Calculated with Stillinger-Weber in LAMMPS, the mean nearest-neighbour distance, Young's modulus and elastic constant C33 of 10 crystals of space group R3m that contain selenium are listed here.

| crystal | mean nearest-neighbour distance (Å) | Young's modulus (GPa) | C33 (GPa) |
|---|---|---|---|
| Zn5Te2SeS2 | 2.4522 | 95 | 124.7 |
| Zn4Cd3Se3S4 | 2.4253 | 93 | 131.6 |
| Zn5TeSe2S2 | 2.4230 | 91 | 123.6 |
| Zn5Cd2SeS6 | 2.3761 | 88 | 131.4 |
| Zn3CdSe2S2 | 2.4044 | 87 | 126.7 |
| Zn3Hg2Se2S3 | 2.4157 | 69 | 115.3 |
| Zn3Cd2Te3Se2 | 2.5727 | 64 | 100.8 |
| Cd3HgTe3Se | 2.7324 | 53 | 77.1 |
| Cd3Hg2Te3Se2 | 2.6999 | 52 | 78.2 |
| Hg5TeSe2S2 | 2.5969 | 49 | 86.7 |

As a rule, though not in every case, the crystals with a higher Young's modulus also have a higher elastic constant C33. The tendency fails for Zn5Te2SeS2 and Zn5Cd2SeS6: Young's modulus 95 GPa against 88 GPa, elastic constant C33 124.7 GPa against 131.4 GPa. The crystal with the higher Young's modulus, Zn5Te2SeS2, has the lower elastic constant C33.